The numbers below are calculated, not measured: degree of spin polarisation near the Fermi level and maximum atomic spin moment for 9 crystals that contain nickel, obtained with LDA in VASP. Unlike the other columns, the mean atomic mass is simply worked out from the formula.

```
crystal             mean atomic mass (u)  degree of spin polarisation (%)  max. spin moment of an atom (μB)
MnNi3 (Cu3Au type)                    58                               22                               2.7
FeCoNiPt (Pmmm)                       92                               15                               2.7
MnCoNiPt (Pmmm)                       92                               41                               2.6
FeNi (P4/mmm)                         57                                6                               2.3
Fe3NiO (Pm-3m)                        48                               48                               2.1
Fe3NiC (Pm-3m)                        48                               73                               1.7
CoNiCuPt (Pmmm)                       94                               58                               1.5
Fe3NiP (Pm-3m)                        51                               79                               1.5
Fe3NiN (Pm-3m)                        48                               49                               1.5
```

There is a general tendency for the maximum atomic spin moment to be smaller when the degree of spin polarisation near the Fermi level is higher, but it is a tendency, not a strict rule. MnNi3 and FeNi go against the trend. The degree of spin polarisation near the Fermi level is higher for MnNi3 (22 % versus 6 %), but the maximum atomic spin moment of MnNi3 (2.7 μB) is larger than that of FeNi (2.3 μB). If you sort by degree of spin polarisation near the Fermi level, Fe3NiP comes out on top with 79 % and FeNi at the bottom with 6 %.